**Band gaps across crystals of space group R3m**

HSE03 calculations in the unnamed plane-wave code gave the band gaps listed here for 19 crystals of space group R3m. The geometries used here were relaxed with PBE beforehand. The mean atomic mass follows from the formula alone and was not calculated.

```
crystal	band gap (eV)	mean atomic mass (u)
ZnBe3Se3S	3.307	45
In4P3N	0.000	71
Sn4PbTe2S3	0.158	103
AlGa7Sb6N2	0.000	80
ZnAlInO4	3.217	39
GaIn4P5	0.977	68
Al2In3As5	0.740	77
ZnBe3Te3S	2.399	63
Al2SbAs	0.907	63
Ga2SbAs	0.000	84
Al2In3N5	1.210	47
In2SbP	0.000	96
B4P3N	1.512	19
SnC	1.304	65
BaTiO3	3.815	47
AlInP2	1.715	51
Ga3InSb4	0.000	101
AlGa2In2Sb5	0.000	100
Mg2ZnCdO4	2.691	36
```

Crystals that contain oxygen (3 in the table) average 3.241 eV in band gap, the rest 0.889 eV. In most cases, a crystal with a higher mean atomic mass has a smaller band gap. One exception is BaTiO3 compared with B4P3N: a higher mean atomic mass (47 u against 19 u), but a larger band gap (3.815 eV against 1.512 eV).